**Calculated density of states near the Fermi level and work function of films with (0001) faces**

Here 8 films with (0001) faces are set out with their density of states near the Fermi level and work function. None of these figures is measured: each was computed with PW91 in SIESTA 5.4.2.

```
crystal        crystal structure                    film  DOS within 0.2 eV of the Fermi level (states/eV per atom)  work function (eV)
Al3Ni2(0001)               P-3m1                   9.8 Å                                                       0.25                3.86
Ag(0001)                     hcp                  14.4 Å                                                       0.30                4.38
GaCu3(0001)             P6_3/mmc                   8.5 Å                                                       0.36                4.64
NiPdRe6(0001)                  –  9 Å, Pd at the surface                                                       0.60                5.08
NiPtRe6(0001)                  –  9 Å, Pt at the surface                                                       0.62                5.09
NiRe3(0001)                    –  9 Å, Ni at the surface                                                       0.65                4.95
CoNiRe6(0001)                  –  9 Å, Co at the surface                                                       0.99                4.92
Pd(0001)                     hcp                   9.1 Å                                                       2.37                5.25
```

As a general tendency, where the density of states near the Fermi level is higher, the work function is larger too. This does not hold for every pair. Although the density of states near the Fermi level of CoNiRe6(0001) (0.99 states/eV per atom) is higher than that of NiPdRe6(0001) (0.60 states/eV per atom), the work function of CoNiRe6(0001) is smaller: 4.92 eV against 5.08 eV. The density of states near the Fermi level is highest for Pd(0001) (2.37 states/eV per atom) and lowest for Al3Ni2(0001) (0.25 states/eV per atom).